For 10 crystals of space group Pmma, the table gives the density of states near the Fermi level, lattice parameter a and formation energy, all calculated in the unnamed plane-wave code at the r2SCAN level.

```
crystal  DOS within 0.2 eV of the Fermi level (states/eV per atom)  a (Å)  formation energy (eV/atom)
TaNbN2                                                       0.168  5.602                      −1.282
ZrTaN2                                                       0.398  5.539                      −1.512
Pt2SiGe                                                      0.165  4.949                      −0.472
AgMo                                                         0.790  4.603                       0.543
IrMo                                                         0.654  4.428                      −0.340
RuW                                                          0.987  4.402                       0.103
CuW                                                          0.568  4.344                       0.378
CoW                                                          0.796  4.264                       0.206
NiW                                                          0.702  4.263                       0.081
FeNi                                                         0.539  4.160                      −0.066
```

- At 0.987 states/eV per atom, the density of states near the Fermi level of RuW is the highest density of states near the Fermi level here. The lowest density of states near the Fermi level is that of Pt2SiGe, at 0.165 states/eV per atom.
- Crystals with a higher density of states near the Fermi level tend to have a higher formation energy as well.
- ZrTaN2 doesn't follow this tendency: its density of states near the Fermi level is higher than that of Pt2SiGe (0.398 states/eV per atom against 0.165 states/eV per atom), yet its formation energy is lower (−1.512 eV/atom against −0.472 eV/atom).